Computed band gaps for a set of crystals that contain magnesium

For 13 crystals that contain magnesium, the band gaps were calculated with LDA, using GPAW 26.7.0. The table collects the results. The geometries are those obtained by relaxing each crystal with PBEsol. The mean atomic mass is not a calculated result. It follows directly from the formula.

```
crystal,structure,mean atomic mass (u),band gap (eV)
MgZnHg2Se4,Pmm2,101,0.00
Mg2Sn,antifluorite,56,0.00
MgPb2Se3,P-3m1,113,0.25
Mg3HgTe3S,P3m1,86,0.47
MgZn3O4,P3m1,36,1.15
Mg2Zn3CdO6,R3,38,1.22
MgCdSeS,R3m,62,1.45
Mg3CdTe4,Amm2,87,1.59
MgZn2SeS2,I-4m2,50,1.82
MgGeN2,Pna2_1,31,2.85
MgZnGe2O6,R3,33,2.93
MgH2,rutile,9,3.34
CsRbMg2F6,P4/mmm,38,6.86
```

The band gap and the mean atomic mass tend to move in opposite directions: a larger band gap usually comes with a lower mean atomic mass. Compare Mg3CdTe4 with Mg2Sn: a larger band gap for Mg3CdTe4 (1.59 eV against 0.00 eV) comes with a higher mean atomic mass (87 u against 56 u).

Band gaps from LDA usually come out smaller than in measurement. These results say nothing about whether each crystal can be made, and some of the crystals exist only on paper.